The following table covers 13 nitrogen vacancies in crystals that contain nitrogen and gives their maximum gap near the Fermi level and defect formation energy as calculated with PBE in SIESTA.

| crystal | crystal structure | defect | max. gap near the Fermi level (eV) | defect formation energy (eV) |
|---|---|---|---|---|
| Si5GeN8 | Pm | N vacancy (site 7 of 8), cell of 27 atoms | 1.1 | 3.1 |
| Si3N4 | P31c | N vacancy (site 1 of 4), cell of 27 atoms | 1.4 | 3.4 |
| Al5GaN6 | Cm | N vacancy (site 3 of 6), cell of 35 atoms | 2.5 | 6.3 |
| ScInN2 | R-3m | N vacancy (next to 6 Sc), cell of 31 atoms | 0.4 | 4.4 |
| Zn2GeSnN4 | Pc | N vacancy (site 1 of 4), cell of 31 atoms | 1.4 | 2.1 |
| Si3GeSn2N8 | Pm | N vacancy (site 2 of 8), cell of 27 atoms | 0.9 | 3.3 |
| MgGeN2 | R-3m | N vacancy, cell of 27 atoms | 1.3 | 3.4 |
| SiGe3Sn2N8 | R-3m | N vacancy (next to 2 Ge, 1 Si and 1 Sn), cell of 27 atoms | 1.4 | 1.7 |
| ScAl2InN4 | R3m | N vacancy (next to 3 Al and 3 Sc), cell of 31 atoms | 0.8 | 4.5 |
| Lu2YN3 | Immm | N vacancy (site 1 of 2), cell of 29 atoms | 0.3 | 3.8 |
| Si3Ge3N8 | Imm2 | N vacancy (site 2 of 4), cell of 27 atoms | 0.8 | 4.2 |
| SiGe5N8 | Pm | N vacancy (site 3 of 8), cell of 27 atoms | 0.5 | 2.2 |
| MgZnSi2N4 | Pc | N vacancy (site 4 of 4), cell of 31 atoms | 1.7 | 5.3 |

The defect formation energy ranges from 1.7 eV for the N vacancy in SiGe3Sn2N8 up to 6.3 eV for the N vacancy in Al5GaN6. The table shows no clear relation between the defect formation energy and the maximum gap near the Fermi level. Averaged over the 7 crystals that contain germanium, the defect formation energy is 2.9 eV. The other crystals average 4.6 eV. The defects carry no charge. Their energies assume that atoms are exchanged with the pure elements.